Calculated values of the band gap, ionisation energy and mean nearest-neighbour distance for 8 films with (11-20) faces are collected in the table. The calculations used PBEsol in VASP 6.6.1.

| crystal | crystal structure | film | band gap (eV) | ionisation energy (eV) | mean nearest-neighbour distance (Å) |
|---|---|---|---|---|---|
| Ga3AsP2(11-20) | P3m1 | 5.8 Å | 0.2 | 5.258 | 2.35 |
| Al4InSb5(11-20) | R3m | 8.8 Å | 0.7 | 4.838 | 2.68 |
| AlGaCu2O4(11-20) | P-3m1 | 7.3 Å | 1.0 | 4.753 | 1.84 |
| Al3Ga2Sb5(11-20) | R3m | 4.3 Å | 1.2 | 5.020 | 2.62 |
| Al2GaN3(11-20) | P3m1 | 4.7 Å | 1.5 | 5.355 | 1.83 |
| AlGa2P3(11-20) | P3m1 | 3.9 Å | 1.9 | 5.730 | 2.28 |
| Mg2ZnS3(11-20) | P-3m1 | 3.6 Å | 2.0 | 5.492 | 2.31 |
| CdS(11-20) | wurtzite | 6.2 Å | 2.0 | 6.087 | 2.47 |

The mean nearest-neighbour distance and the band gap show no clear relation in this table. The mean nearest-neighbour distance ranges from 1.83 Å for Al2GaN3(11-20) to 2.68 Å for Al4InSb5(11-20).